Listed below are 10 sheets that contain iodine with their mean nearest-neighbour distance and band gap. All values were computed with r2SCAN+D3(BJ) using VASP.

```
crystal,form,mean nearest-neighbour distance (Å),band gap (eV)
YCI,2 layers,2.25,0.000
HgI2,3 layers,2.83,1.727
Tl2Pt4Bi3I3,2 layers,2.75,0.835
BiTeI,4 layers,3.12,0.579
NbI2O,2 layers,2.33,1.136
PbI2,"parallel, I over Pb",3.24,2.870
BiIO,3 layers,2.69,1.896
La2CIBrN,single layer,2.29,0.000
LaI3,2 layers,3.17,3.512
Lu2CIBrN,single layer,2.15,0.000
```

Where the band gap is larger, the mean nearest-neighbour distance is mostly larger too. BiIO and BiTeI depart from this. BiIO has the larger band gap (1.896 eV against 0.579 eV), yet its mean nearest-neighbour distance is smaller (2.69 Å against 3.12 Å). The mean nearest-neighbour distance ranges from 2.15 Å for Lu2CIBrN to 3.24 Å for PbI2.